Calculations with PBEsol in the unnamed code provided the width of the top valence band and c/a ratio for the 7 crystals that contain nitrogen in the following table. The mean atomic mass is not a result of the calculations but follows directly from the formula.

```
crystal	structure	top valence band width (eV)	mean atomic mass (u)	c/a
Li3N	P6/mmm	1.1	8.71	1.07
Si3N4	P6_3/m	1.4	20.04	0.38
Be3N2	P6_3/mmc	1.8	11.01	3.42
GaN	P4_2/mnm	1.9	41.87	0.58
AlN	wurtzite	2.4	20.49	1.60
AlN	P6_3/mmc	2.7	20.49	1.25
GaN	wurtzite	2.8	41.87	1.63
```

In general, a larger width of the top valence band goes with a higher mean atomic mass in this table, though not in every case. Compared with GaN (P4_2/mnm), AlN (P6_3/mmc) has the larger width of the top valence band (2.7 eV against 1.9 eV), but its mean atomic mass, 20.49 u, is lower than the 41.87 u of GaN (P4_2/mnm). The width of the top valence band ranges from 1.1 eV for Li3N to 2.8 eV for GaN (wurtzite).